### Table of density and band gap for crystals of space group Cmmm that contain oxygen

Here are 18 crystals of space group Cmmm that contain oxygen. For each one we give the density and band gap, calculated with PBEsol in SIESTA.

| crystal | density (g/cm³) | band gap (eV) |
|---|---|---|
| MgHg3O4 | 11.0 | 0.000 |
| Zr2HfPb3O9 | 8.8 | 2.350 |
| WSiO4 | 8.1 | 0.000 |
| Ta2O5 | 7.6 | 2.005 |
| TiTaO4 | 7.3 | 0.000 |
| MgCd3O4 | 7.3 | 0.000 |
| TaAlO4 | 7.3 | 1.772 |
| La3AlFe2O9 | 7.0 | 0.000 |
| ScTaO4 | 6.8 | 2.474 |
| TaNb2VO8 | 6.7 | 0.000 |
| Ba2SrHfTi2O9 | 6.7 | 2.099 |
| W2Se3O3 | 6.6 | 0.000 |
| MgZn3O4 | 6.2 | 1.491 |
| NbInO4 | 6.0 | 1.875 |
| Sr3Zr2SnO9 | 5.6 | 3.729 |
| VFeO4 | 5.2 | 0.000 |
| TiNbO4 | 5.1 | 0.000 |
| Ca3MgO4 | 3.4 | 3.842 |

The band gap and the density do not follow each other in any clear way in this set. Of all crystals here, MgHg3O4 has the highest density: 11.0 g/cm³. Ca3MgO4 has the lowest density: 3.4 g/cm³. Here is a group series: MgZn3O4 6.2 g/cm³, MgCd3O4 7.3 g/cm³, MgHg3O4 11.0 g/cm³. Only one element is swapped, each time for the next one down. The density increases at each step.